# How crystals that contain aluminium compare in densities of states near the Fermi level

For 9 crystals that contain aluminium, we calculated the densities of states near the Fermi level with LDA+SOC, using GPAW 26.7.0, and gathered the results in the table. For the geometry, an earlier relaxation with r2SCAN was used. The mean atomic mass is not a calculated result. It follows directly from each crystal's formula.

<table>
<tr><th>crystal</th><th>structure</th><th>DOS within 0.2 eV of the Fermi level (states/eV per atom)</th><th>mean atomic mass (u)</th></tr>
<tr><td>Al4CuRu</td><td>C2/m</td><td>0.2</td><td>45.4</td></tr>
<tr><td>Al4CuRu</td><td>Cmmm</td><td>0.3</td><td>45.4</td></tr>
<tr><td>Al4CuRh</td><td>C2/m</td><td>0.3</td><td>45.7</td></tr>
<tr><td>ZrTiTaAl5</td><td>P4/mmm</td><td>0.4</td><td>56.9</td></tr>
<tr><td>TiTaNbAl5</td><td>P4/mmm</td><td>0.4</td><td>57.1</td></tr>
<tr><td>TiTaAl5W</td><td>P4/mmm</td><td>0.6</td><td>68.4</td></tr>
<tr><td>NbAlRu6</td><td>P4/mmm</td><td>1.3</td><td>90.8</td></tr>
<tr><td>AlWMo2</td><td>Ama2</td><td>0.5</td><td>100.7</td></tr>
<tr><td>AlWMo</td><td>I4mm</td><td>0.8</td><td>102.3</td></tr>
</table>

Here mean atomic mass and density of states near the Fermi level go hand in hand. Where the mean atomic mass is higher, the density of states near the Fermi level is usually higher too. The trend does not hold for AlWMo2 and TiTaAl5W. With 100.7 u against 68.4 u, AlWMo2 is the one whose mean atomic mass is higher, but its density of states near the Fermi level is lower (0.5 states/eV per atom against 0.6 states/eV per atom).